## Table of energy above the bulk and mean nearest-neighbour distance, sheets that contain tellurium

For 9 sheets that contain tellurium, the energy above the bulk and mean nearest-neighbour distance were calculated with LDA in CP2K. The values are given below.

| crystal | form | energy above the bulk (J/m²) | mean nearest-neighbour distance (Å) |
|---|---|---|---|
| GaTe | 2 layers | 0.152 | 2.5266 |
| SiTe2 | 2 layers | 0.197 | 2.6966 |
| ZrTeSe | single layer | 0.245 | 2.7205 |
| MnBi2Te4 | 2 layers | 0.263 | 2.9479 |
| GaSb3Te2Se4 | single layer | 0.275 | 2.7484 |
| Bi2Sb2Te5Se | single layer | 0.300 | 2.9377 |
| InSbTe3 | 2 layers | 0.315 | 2.9558 |
| GaSbTe3 | 3 layers | 0.339 | 2.8792 |
| GePbTeC | 3 layers | 0.398 | 2.2445 |

No tendency linking the energy above the bulk to the mean nearest-neighbour distance can be made out from these values. GePbTeC has the highest energy above the bulk (0.398 J/m²) and GaTe the lowest energy above the bulk (0.152 J/m²).